## Overview of the mean nearest-neighbour distance and density of crystals of space group I-4m2

I computed the mean nearest-neighbour distance and density of 9 crystals of space group I-4m2 at the optB88-vdW level with CP2K 2026.2, and the table below summarizes the values. I should add that these results say nothing about whether each crystal can actually be made. Some have not been made and exist only on paper.

```
crystal    mean nearest-neighbour distance (Å)  density (g/cm³)
LuScAs2O8                               1.8040            5.569
Ga2In3As5                               2.6046            5.160
SnBiSbS4                                2.8039            5.133
LiIn2BiS2                               2.5786            5.029
AlGa4Sb5                                2.7036            4.984
Al2GaN3                                 1.9144            4.162
Ti2CO2                                  1.8844            3.610
Al2GaP3                                 2.3802            2.872
Si5C                                    2.1790            2.527
```

Of the crystals in the table, LuScAs2O8 has the highest density (5.569 g/cm³) and Si5C the lowest (2.527 g/cm³). I could not identify a clear trend linking the densities to the mean nearest-neighbour distances in this set.